Record of densities of states near the Fermi level for crystals that contain gold

Below: densities of states near the Fermi level for 10 crystals that contain gold, as calculated with r2SCAN+D3(BJ) in GPAW. Geometry: relaxed with PBEsol prior to the calculations recorded here. The column for mean atomic mass came from the chemical formula alone, not from any calculation.

<table>
<tr><th>crystal</th><th>structure</th><th>mean atomic mass (u)</th><th>DOS within 0.2 eV of the Fermi level (states/eV per atom)</th></tr>
<tr><td>AgAu2</td><td>P6_3/mmc</td><td>167</td><td>0.24</td></tr>
<tr><td>CuAu2</td><td>P6_3/mmc</td><td>152</td><td>0.27</td></tr>
<tr><td>In3Au2Sb</td><td>R3m</td><td>143</td><td>0.34</td></tr>
<tr><td>Au5Br4F</td><td>I4/mmm</td><td>132</td><td>0.30</td></tr>
<tr><td>Al2Cu2Ag2Au3</td><td>P3m1</td><td>110</td><td>0.26</td></tr>
<tr><td>AlGaAu</td><td>half-Heusler</td><td>98</td><td>0.28</td></tr>
<tr><td>Li2AuSn</td><td>F-43m</td><td>82</td><td>0.24</td></tr>
<tr><td>Li2GaAu</td><td>F-43m</td><td>70</td><td>0.28</td></tr>
<tr><td>Li2AlAuAs2</td><td>R3m</td><td>65</td><td>0.06</td></tr>
<tr><td>AlGaAuP3</td><td>P3m1</td><td>64</td><td>0.30</td></tr>
</table>

In this table, knowing the density of states near the Fermi level of a crystal said little about its mean atomic mass.